Each row is one of 7 crystals that contain tin, and the columns give the formation energy and bulk modulus. The numbers are calculated, using PET-OMat-S+D3(BJ) as implemented in UPET 0.3.1.

| crystal | formation energy (eV/atom) | bulk modulus (GPa) |
|---|---|---|
| Si7SnC8 (Cm) | -0.12 | 202.11 |
| SiSn3C4 (P-43m) | 0.51 | 149.29 |
| ZrHfSn4Se4S8 (Cm) | -0.83 | 39.90 |
| Sn4Se3S5 (Cm) | -0.48 | 35.29 |
| Sn3Se4S2 (Cm) | -0.43 | 34.88 |
| Cs2SnPbBr6 (P4/m) | -1.53 | 20.61 |
| SnPbI4 (P2/m) | -0.89 | 12.90 |

The formation energy is highest for SiSn3C4 (0.51 eV/atom) and lowest for Cs2SnPbBr6 (-1.53 eV/atom). As a rough pattern, crystals with a higher formation energy also tend to have a higher bulk modulus, though not every pair follows it. Sn3Se4S2 and ZrHfSn4Se4S8 go against the trend. Sn3Se4S2 has the higher formation energy of the two (-0.43 eV/atom versus -0.83 eV/atom), but its bulk modulus of 34.88 GPa is lower than the 39.90 GPa we get for ZrHfSn4Se4S8.